**Formation energy, Young's modulus and elastic constant C11 of crystals that contain strontium**

Below are calculated formation energy, Young's modulus and elastic constant C11 for 9 crystals that contain strontium. Method: SevenNet-l3i5, program: SevenNet.

```
crystal                structure  formation energy (eV/atom)  Young's modulus (GPa)  C11 (GPa)
SrCa2As2                   P-3m1                       -1.17                   46.2         63
SrRuSe3         cubic perovskite                       -0.46                   13.1         64
Sr2Cu2SeSF2                 P4mm                       -2.07                   69.3        114
Sr4Al6O13                  I-43m                       -3.03                   81.0        123
Sr2SnPbO6                 P4/mmm                       -1.88                  137.4        234
Ba2SrZr2Nb2O12              R-3m                       -2.98                  228.1        275
SrTiO3          cubic perovskite                       -3.14                  249.1        301
Sr2ScNbO6                 P4/mmm                       -3.02                  199.7        303
SrHf2PbO6                 P4/mmm                       -2.95                  223.1        327
```

The highest formation energy belongs to SrRuSe3 (-0.46 eV/atom), the lowest to SrTiO3 (-3.14 eV/atom). Crystals with a higher formation energy mostly have a lower Young's modulus, though not in every case. SrHf2PbO6 and Sr4Al6O13 go against this. SrHf2PbO6 has the higher formation energy of the two (-2.95 eV/atom against -3.03 eV/atom), yet its Young's modulus is higher: 223.1 GPa against 81.0 GPa. Averaged over the 6 crystals that contain oxygen, the formation energy is -2.83 eV/atom. For the rest it is -1.23 eV/atom. Keep in mind that some of these crystals exist only on paper. Calculations of this kind don't show which ones can be made.